**Crystals of space group Pm that contain sulfur and their band gaps**

Below are 6 crystals of space group Pm that contain sulfur. Their band gaps were calculated with HSE06. The program was VASP 6.6.1. These calculations start from structures relaxed with LDA. Note the difference between the columns. The mean atomic mass follows from the formula, not from the calculations.

| crystal | band gap (eV) | mean atomic mass (u) |
|---|---|---|
| Mg3Cd5S8 | 3.0 | 55.7 |
| Mg3ZnCd4S8 | 3.1 | 52.8 |
| Mg3Zn2Cd3S8 | 3.2 | 49.8 |
| Mg3Zn4CdS8 | 3.5 | 44.0 |
| Mg3Zn5S8 | 3.8 | 41.0 |
| Na2H2SO | 4.4 | 16.0 |

Rank the crystals by mean atomic mass. The ranking by band gap runs exactly the other way. The largest band gap in the table belongs to Na2H2SO, at 4.4 eV. The smallest belongs to Mg3Cd5S8, at 3.0 eV.